Calculated elastic constant C12 and density of crystals that contain gallium

Below are 9 crystals that contain gallium with their elastic constant C12 and density, each calculated with LDA using CP2K.

| crystal | structure | C12 (GPa) | density (g/cm³) |
|---|---|---|---|
| GaCuO2 | P4mm | 129.49 | 5.92 |
| GaInS3 | R32 | 83.99 | 4.77 |
| GaInSe3 | R32 | 68.82 | 6.10 |
| GaIn3As4 | P-43m | 48.83 | 5.65 |
| GaTe | rock salt | 32.29 | 6.79 |
| GaIn2As2P | I-4m2 | 29.15 | 5.34 |
| GaIn2Bi2P | I-4m2 | 28.06 | 6.82 |
| Ga2SbAs | P-4m2 | 24.50 | 5.59 |
| GaTe | P6_3/mmc | 21.93 | 5.58 |

The elastic constant C12 spans from 21.93 GPa for GaTe (P6_3/mmc) to 129.49 GPa for GaCuO2. Sorting the crystals by elastic constant C12 does not put them in any recognizable order of density.